For this table we took 11 crystals that contain zinc and ran WC calculations in FLEUR to get their densities of states near the Fermi level. Before any of this, the crystal structures had been relaxed with r2SCAN. The mean atomic mass was simply worked out from each formula and was not part of the calculated results.

```
crystal	structure	DOS within 0.2 eV of the Fermi level (states/eV per atom)	mean atomic mass (u)
BaZn2As2	I4/mmm	0.1	83.6
HfZn2	cubic Laves	1.2	103.1
MgZn2	cubic Laves	0.2	51.7
ZnAl	Fd-3m	0.3	46.2
ZnHgAs	half-Heusler	0.6	113.6
ZnS	rock salt	0.3	48.7
Ti4ZnPbN2	P-6m2	0.6	61.5
Zn3Ni3Au2	P-4m2	0.4	95.8
ZnAu3	Cmmm	0.3	164.1
ZrZn2	cubic Laves	1.3	74.0
SrZn2Sb2	P-3m1	0.0	92.4
```

Of all the crystals, ZrZn2 had the highest density of states near the Fermi level, 1.3 states/eV per atom, and SrZn2Sb2 had the lowest density of states near the Fermi level, 0.0 states/eV per atom. Between mean atomic mass and density of states near the Fermi level we found no clear relation in this table.